Crystals of space group P6/mmm: densities of states near the Fermi level

The data cover 14 crystals of space group P6/mmm. Their densities of states near the Fermi level were computed in FLEUR MaX-R8.1 at the WC level. Atomic positions and cells were relaxed beforehand with PBEsol. The mean atomic mass follows directly from the formula of each crystal.

```
crystal   DOS within 0.2 eV of the Fermi level (states/eV per atom)  mean atomic mass (u)
GdCo5                                                          1.62                  75.3
LaMn2Ni3                                                       0.82                  70.8
GdFe5                                                          0.94                  72.7
CaZn5                                                          0.35                  61.2
VAl2                                                           0.93                  35.0
NbC2                                                           0.45                  39.0
TaGa2                                                          0.49                 106.8
YSi2                                                           0.58                  48.4
YCu5                                                           0.56                  67.8
CoSb                                                           0.75                  90.3
LaMn2Co3                                                       1.11                  70.9
Hg2Pb                                                          0.34                 202.8
Ti                                                             0.97                  47.9
SrZn5                                                          0.38                  69.1
```

GdCo5 has the highest density of states near the Fermi level, with 1.62 states/eV per atom. Hg2Pb has the lowest, with 0.34 states/eV per atom. No clear link between the mean atomic mass and the density of states near the Fermi level appears in these data. The mean density of states near the Fermi level is 1.16 states/eV per atom for the 3 crystals that contain cobalt. It is 0.62 states/eV per atom for the remaining crystals.